**Values of effective electron mass, effective hole mass and band gap in crystals of two elements**

This table covers 7 crystals of two elements. Their effective electron mass, effective hole mass and band gap were obtained from calculations with AM05 in Elk 10.4.9. A relaxation with PBEsol preceded these calculations and supplied the crystal structures.

```
crystal,structure,electron mass (mₑ),hole mass (mₑ),band gap (eV)
ZrO2,fluorite,0.76,0.7,3.33
RbH,rock salt,0.47,0.8,2.84
SrSe,rock salt,0.38,0.4,2.12
CaSe,rock salt,0.38,0.4,1.92
TlBr,rock salt,0.30,0.4,1.95
BAs,zinc blende,0.29,0.2,1.12
MgSe,rock salt,0.29,0.3,1.82
```

On the whole, the band gap increases with the effective electron mass, though the trend admits exceptions. Take CaSe and TlBr. The effective electron mass of CaSe is larger, 0.38 mₑ against 0.30 mₑ, but its band gap, 1.92 eV, is smaller than that of TlBr, 1.95 eV.